**Minimum direct gap and ionisation energy of films with (110) faces**

For 18 films with (110) faces, the minimum direct gap and ionisation energy given here were computed at the LDA level using SIESTA 5.4.2. The crystal structures used here had previously been relaxed with PBEsol.

```
crystal          crystal structure                     film  minimum direct gap (eV)  ionisation energy (eV)
MgF2(110)                   rutile                   13.1 Å                      5.7                     9.1
HfTiO4(110)               I4_1/amd                    7.1 Å                      3.0                     7.7
AgI(110)                 rock salt                   10.6 Å                      0.6                     5.0
SiGeO4(110)                 C222_1                   15.0 Å                      4.2                     8.5
HfTiSe4(110)              I4_1/amd                   12.5 Å                      0.7                     6.1
MgV2O6(110)                   C2/m                    6.5 Å                      2.5                     7.7
Mg2BeSi3N6(110)                  –  10 Å, Be at the surface                      2.8                     6.5
In2Si2O7(110)                 C2/m                   15.6 Å                      2.3                     7.5
HfSiO4(110)               I4_1/amd                    7.0 Å                      4.1                     8.1
RbAuO(110)                  I4/mmm                    7.0 Å                      1.7                     3.4
GaSb(110)              zinc blende                    8.6 Å                      1.0                     4.6
AlN(110)                 rock salt                    8.6 Å                      1.1                     4.7
SiO2(110)                   C222_1                   13.1 Å                      1.5                     6.7
NaPN2(110)                   I-42d                    8.8 Å                      2.9                     5.4
TaNO(110)                     C2/m                    3.7 Å                      2.3                     6.5
Pb2SeS(110)                 P4/mmm                    6.0 Å                      1.3                     4.7
GeSnTe2(110)                P4/mmm                    6.1 Å                      0.5                     4.1
TlCuSe2(110)                 I-42d                    4.1 Å                      0.3                     5.1
```

Of all entries, MgF2(110) shows the largest minimum direct gap (5.7 eV). At the other end stands TlCuSe2(110), with 0.3 eV. Taken as a whole, the entries with a larger minimum direct gap also show a higher ionisation energy in most cases. One departure concerns RbAuO(110) and TlCuSe2(110). The minimum direct gap is 1.7 eV for RbAuO(110) and 0.3 eV for TlCuSe2(110), while the ionisation energy is 3.4 eV and 5.1 eV respectively, so the ionisation energy of RbAuO(110) is lower despite the larger minimum direct gap. A further exception is NaPN2(110) compared with SiO2(110): the minimum direct gap of NaPN2(110) is larger (2.9 eV against 1.5 eV), yet its ionisation energy is lower (5.4 eV against 6.7 eV). A mean minimum direct gap of 3.7 eV is found for the 3 crystals that contain magnesium, against 1.8 eV for all other entries.